**Computed shear modulus, minimum optical phonon frequency and transverse speed of sound of crystals that contain arsenic**

We calculated the shear modulus, minimum optical phonon frequency and transverse speed of sound of 15 crystals that contain arsenic with PET-OMat-S. The calculations were run in UPET, and the results are collected in the table below.

```
crystal,shear modulus (GPa),min. optical phonon at Γ (cm⁻¹),transverse speed of sound (km/s)
Ag2As2PBr (Pmn2_1),8.08,24.50,1.259
NaScBi2As2 (Pmm2),14.44,36.58,1.465
Al3InBi3As (Cm),21.43,24.17,1.925
GaIn2Sb2As (Imm2),22.64,41.83,2.055
ZnInAsSe (R3m),24.24,44.47,2.168
AlGa2In3As6 (P31m),29.52,46.62,2.433
Ni2PbAs2H2O10 (C2/m),35.38,69.88,2.558
Co2PbAs2H2O10 (C2/m),37.18,40.77,2.604
Ga8SbAs2P5 (R3m),40.68,32.54,3.002
Ga2AsP (P-4m2),42.43,83.63,3.047
AlGa2As2P (I-4m2),41.19,78.76,3.120
Al4GaAs5 (Cm),39.72,74.37,3.197
Al3Ga3As2PN3 (P31m),45.82,94.38,3.281
Al2AsP (P-4m2),42.58,117.35,3.770
B3SbAsP (Cm),106.84,148.77,4.636
```

Among these crystals the transverse speed of sound is highest for B3SbAsP and lowest for Ag2As2PBr, with values of 4.636 km/s and 1.259 km/s. As a rule, crystals with a higher shear modulus also have a higher transverse speed of sound, though the tendency is not strict. Ga2AsP and Al4GaAs5 show an exception. The shear modulus is higher for Ga2AsP (42.43 GPa, against 39.72 GPa for Al4GaAs5), yet the transverse speed of sound of Ga2AsP is lower: 3.047 km/s against 3.197 km/s.